Volume per atom and density of crystals that contain mercury

Calculations with PET-OMat-S in UPET provide the volume per atom and density of the 7 crystals that contain mercury compiled below.

| crystal | structure | volume per atom (Å³) | density (g/cm³) |
|---|---|---|---|
| Al3Ni12Hg | P4/mmm | 11.732 | 8.72 |
| LiY3Hg2Pd2 | R-3m | 24.600 | 7.49 |
| MnHgPI | P3m1 | 26.244 | 6.54 |
| Hg2Pb4SeS5 | P3m1 | 33.459 | 6.08 |
| LiHgSnSb2 | P-4m2 | 31.663 | 5.98 |
| Cd3HgTe2S2 | P3m1 | 31.219 | 5.70 |
| Mg5HgTe5S | Cm | 32.653 | 4.20 |

The volume per atom of Hg2Pb4SeS5, 33.459 Å³, is the largest volume per atom in the set. At the other end lies Al3Ni12Hg, with 11.732 Å³. Crystals with a higher density tend to have a smaller volume per atom. The tendency does not hold for Hg2Pb4SeS5 relative to Cd3HgTe2S2: with 6.08 g/cm³ against 5.70 g/cm³, Hg2Pb4SeS5 has the higher density, but its volume per atom of 33.459 Å³ is larger than that of Cd3HgTe2S2, 31.219 Å³. The mean atomic mass is 122.4 u for Hg2Pb4SeS5 and 107.1 u for Cd3HgTe2S2. This difference outweighs the larger volume per atom of Hg2Pb4SeS5, which is why Hg2Pb4SeS5 is the denser crystal. For the 3 crystals that contain sulfur, the volume per atom averages 32.444 Å³. The other crystals average 23.560 Å³.